Calculated values (SevenNet-l3i5, SevenNet) of the elastic constant C33 and volume per atom are tabulated for 8 crystals of space group P-4m2 that contain palladium. The mean atomic mass requires no calculation beyond the formula.

```
crystal,mean atomic mass (u),C33 (GPa),volume per atom (Å³)
MnFe3CoPd3,75.08,80,13.013
NiPd2SiGe2,74.15,161,15.203
MnCoCu3Pd3,77.97,183,13.458
Mg3Ni8Pd,54.07,196,12.987
MnCoNi3Pd3,76.15,239,12.968
MnCoPd3Pt3,127.30,245,14.947
TiFeNi3Pd3,74.88,250,13.232
CoNi3PdPt3,115.83,295,13.206
```

No tendency linking the volume per atom to the mean atomic mass can be made out from these values. NiPd2SiGe2 has the largest volume per atom (15.203 Å³) and MnCoNi3Pd3 the smallest volume per atom (12.968 Å³).